The 10 crystals that contain cobalt in the table come with their volumes per atom. These are PBE results from VASP. The column for mean atomic mass comes from the formula alone.

```
crystal       structure  mean atomic mass (u)  volume per atom (Å³)
TbCoIrGe2        P4/nmm                 111.1                 17.27
Mn4CoGe3          P-31m                  62.1                 13.47
La2AlCo2         P4/mbm                  84.5                 20.86
AlCo2Sb          Pmn2_1                  66.7                 14.22
CoPtSi4            C2/m                  61.1                 14.48
Hf3Co2Cu2Sn4       C2/m                 114.1                 18.24
Zr4In5Co2          P2/m                  96.1                 20.57
Nb8FeCoSi2         P422                  76.2                 16.07
Mn3Al3Co2         P-6m2                  45.5                 13.57
VCoB3              Cmcm                  28.5                  7.83
```

In this table, volume per atom and mean atomic mass tend to rise together. Compare La2AlCo2 (volume per atom 20.86 Å³, mean atomic mass 84.5 u) with TbCoIrGe2 (volume per atom 17.27 Å³, mean atomic mass 111.1 u). Here the crystal with the larger volume per atom has the lower mean atomic mass.